**Computed volume per atom and effective electron mass of crystals of space group P3m1 that contain nitrogen**

Calculated here with revPBE in SIESTA 5.4.2: volume per atom and effective electron mass of 6 crystals of space group P3m1 that contain nitrogen, one row per crystal. Mean atomic mass comes from the chemical formula, not from the calculations.

```
crystal	mean atomic mass (u)	volume per atom (Å³)	electron mass (mₑ)
ZnSiN2	30.37	10.969	0.21
YScN2	40.47	15.880	0.75
InBN2	38.41	11.010	0.15
YAlN2	35.98	14.690	0.24
YGaN2	46.66	15.550	0.13
ScInN2	46.95	15.637	0.21
```

- Sorting by mean atomic mass roughly sorts by volume per atom as well, with a higher mean atomic mass usually meaning a larger volume per atom.
- Compared with YAlN2, InBN2 has a higher mean atomic mass, 38.41 u against 35.98 u, and nevertheless a smaller volume per atom, 11.010 Å³ against 14.690 Å³.
- Looking down the volume per atom column, the values run from 10.969 Å³ for ZnSiN2 to 15.880 Å³ for YScN2.